# Results for electron affinity, ionisation energy and minimum direct gap of films that contain silicon

Calculated values of the electron affinity, ionisation energy and minimum direct gap are given below for 12 films that contain silicon. They were obtained with LDA, using VASP. Prior to these calculations, the structures had been relaxed with PBEsol.

| crystal | crystal structure | film | electron affinity (eV) | ionisation energy (eV) | minimum direct gap (eV) |
|---|---|---|---|---|---|
| Si2N2O(010) | Cmc2_1 | 8.3 Å | 3.9 | 6.8 | 3.05 |
| SiGeO4(110) | I4_1md | 8.6 Å | 5.9 | 8.8 | 2.90 |
| SiS2(110) | I-42d | 13.6 Å | 4.5 | 6.9 | 2.42 |
| SiO2(100) | Pna2_1 | 10.2 Å | 4.9 | 7.2 | 2.25 |
| MgSiN2(11-20) | P3m1 | 10.8 Å | 3.2 | 4.8 | 1.67 |
| Ge2SiN4(010) | P2_1/m | 6.0 Å | 5.0 | 6.5 | 1.45 |
| ZnSiCS(11-20) | R3m | 9.9 Å | 4.2 | 5.2 | 1.19 |
| SiGe3(10-11) | R-3m | 6.8 Å, H-capped | 3.7 | 4.9 | 1.18 |
| HfSiO4(010) | Cmmm | 9.8 Å | 6.2 | 7.1 | 0.96 |
| TiSiC2(11-20) | P3m1 | 9.7 Å | 3.7 | 4.6 | 0.91 |
| ZrSiC2(11-20) | R3m | 8.2 Å | 3.3 | 4.0 | 0.81 |
| BaTlSiH(11-20) | P3m1 | 4.5 Å | 3.6 | 3.8 | 0.39 |

The values of the electron affinity extend from 3.2 eV, obtained for MgSiN2(11-20), up to 6.2 eV, obtained for HfSiO4(010). The ionisation energy tends to be higher where the electron affinity is larger. Comparison of Ge2SiN4(010) with SiS2(110) shows a departure from this pattern. The electron affinity of Ge2SiN4(010) is larger (5.0 eV compared with 4.5 eV), whereas its ionisation energy is lower (6.5 eV compared with 6.9 eV). A mean electron affinity of 5.2 eV is obtained for the 4 crystals that contain oxygen, as compared with 3.9 eV for the others.